The formation energy, density and volume per atom shown in the table for 8 crystals that contain fluorine are not measured but computed, using PBEsol as implemented in ABINIT 10.8.3. Mean atomic mass is included for comparison, but it comes from the formula and not from the calculations.

```
crystal	formation energy (eV/atom)	density (g/cm³)	mean atomic mass (u)	volume per atom (Å³)
LiF (zinc blende)	-2.921	2.136	12.97	10.08
AlCuNF (P3m1)	-1.312	4.377	30.88	11.72
Rb2CrF6 (Fm-3m)	-2.739	3.620	37.44	17.17
InCuNF (P3m1)	-0.464	5.783	52.84	15.17
RbWN2F (P4/mmm)	-0.836	7.819	63.26	13.44
CsPbF3 (R3c)	-2.535	6.036	79.42	21.85
CsPbF3 (cubic perovskite)	-2.525	5.900	79.42	22.35
Ag5Br4F (I4/mmm)	-0.435	6.447	87.80	22.61
```

A general trend links the two properties, in that a higher formation energy usually comes with a higher density. A counterexample is provided by AlCuNF, whose formation energy of -1.312 eV/atom is higher than the -2.535 eV/atom of CsPbF3 (R3c), while its density (4.377 g/cm³) is nevertheless lower than the 6.036 g/cm³ of CsPbF3 (R3c). Ag5Br4F stands out with a formation energy of -0.435 eV/atom, the highest in the table, while the formation energy of LiF, at -2.921 eV/atom, is the lowest.